Here we give the surface energy and mean nearest-neighbour distance of 15 films that contain titanium. The values come from PET-MAD-S 1.6 calculations in UPET.

```
crystal         crystal structure    film  surface energy (J/m²)  mean nearest-neighbour distance (Å)
TiTaAl3Ag(010)               Amm2   6.0 Å                  1.976                                 2.75
TiAl2(001)               I4_1/amd  18.1 Å                  1.677                                 2.73
TiW(010)                     Cmmm   9.1 Å                  2.615                                 2.67
TiVGe2(100)                  Imm2   4.8 Å                  1.728                                 2.53
TiPtSi2(100)               Pmn2_1   6.0 Å                  1.325                                 2.49
ZrTiSi4(001)                 P2/c   6.4 Å                  1.961                                 2.44
TiNiSi2(100)               Pmn2_1   5.7 Å                  1.609                                 2.39
TiS2(001)                   Fd-3m   7.4 Å                  0.485                                 2.34
Ti2AlC(10-10)            P6_3/mmc  10.6 Å                  2.813                                 2.24
Zr3TiN2(010)                 Amm2  15.4 Å                  2.303                                 2.18
TiNb4N5(110)               I4/mmm   8.8 Å                  1.100                                 2.13
KLaTiO4(100)               P4/nmm   9.5 Å                  0.917                                 2.11
HfTi2N3(001)                 Immm  13.9 Å                  3.026                                 2.10
Ti3CN2(001)                I4/mmm  19.1 Å                  1.334                                 2.10
Ti2N(001)                  rutile   7.5 Å                  2.935                                 2.00
```

No clear pattern connects the surface energy with the mean nearest-neighbour distance in this table. TiTaAl3Ag(010) has the largest mean nearest-neighbour distance in the table, 2.75 Å. Ti2N(001) has the smallest, 2.00 Å.